## Survey of ionisation energy, electron affinity and band gap in films with (111) faces that contain silicon

This table collects the ionisation energy, electron affinity and band gap of 6 films with (111) faces that contain silicon. The values come from HSE06@PBE calculations carried out in GPAW. The geometries come from an earlier relaxation with PBEsol.

| crystal | crystal structure | film | ionisation energy (eV) | electron affinity (eV) | band gap (eV) |
|---|---|---|---|---|---|
| Mg2Si(111) | antifluorite | 7.3 Å | 3.666 | 2.5 | 1.20 |
| Si4H(111) | – | 13 Å, H-capped, H at the surface | 5.096 | 3.5 | 1.60 |
| Si(111) | diamond | 9.4 Å, H-capped | 5.160 | 3.4 | 1.75 |
| Si4Br(111) | – | 13 Å, H-capped, Br at the surface | 5.668 | 4.2 | 1.47 |
| Si4Cl(111) | – | 13 Å, H-capped, Cl at the surface | 6.043 | 4.5 | 1.50 |
| Si4F(111) | – | 13 Å, H-capped, F at the surface | 6.912 | 5.4 | 1.47 |

Crystals with a higher ionisation energy tend to have a larger electron affinity as well. The trend does not hold for Si(111) against Si4H(111). Although Si(111) has a higher ionisation energy, 5.160 eV compared with 5.096 eV, its electron affinity of 3.4 eV is smaller than the 3.5 eV of Si4H(111). The electron affinity ranges from 2.5 eV for Mg2Si(111) to 5.4 eV for Si4F(111).